### Lattice parameter a, bulk modulus and Poisson's ratio for crystals of space group P3m1 that contain sulfur: calculated values

For 10 crystals of space group P3m1 that contain sulfur, we calculated lattice parameter a, bulk modulus and Poisson's ratio with PBEsol as implemented in VASP, and the results are collected below.

| crystal | a (Å) | bulk modulus (GPa) | Poisson's ratio |
|---|---|---|---|
| Mg3HgSe2S2 | 4.153 | 53 | 0.365 |
| Cd2HgSeS2 | 4.198 | 58 | 0.374 |
| Cd3Te2S | 4.436 | 46 | 0.355 |
| Zn2Cd2SeS3 | 3.975 | 64 | 0.348 |
| ZnCd2SeS2 | 4.057 | 62 | 0.355 |
| ZnHgTeS | 4.226 | 50 | 0.371 |
| LuCuS2 | 3.803 | 89 | 0.310 |
| Zn4TeS3 | 3.911 | 68 | 0.309 |
| Zn2BeCd3S6 | 3.872 | 69 | 0.347 |
| Zn3CdSeS3 | 3.909 | 69 | 0.332 |

The Poisson's ratio runs from 0.309 for Zn4TeS3 up to 0.374 for Cd2HgSeS2. The Poisson's ratio and the lattice parameter a move in the same direction for most of these crystals, with a higher Poisson's ratio generally meaning a larger lattice parameter a. The tendency does not hold for Cd2HgSeS2 compared with Cd3Te2S. Although the Poisson's ratio of Cd2HgSeS2 is higher, at 0.374 against 0.355, its lattice parameter a of 4.198 Å is smaller than the 4.436 Å of Cd3Te2S.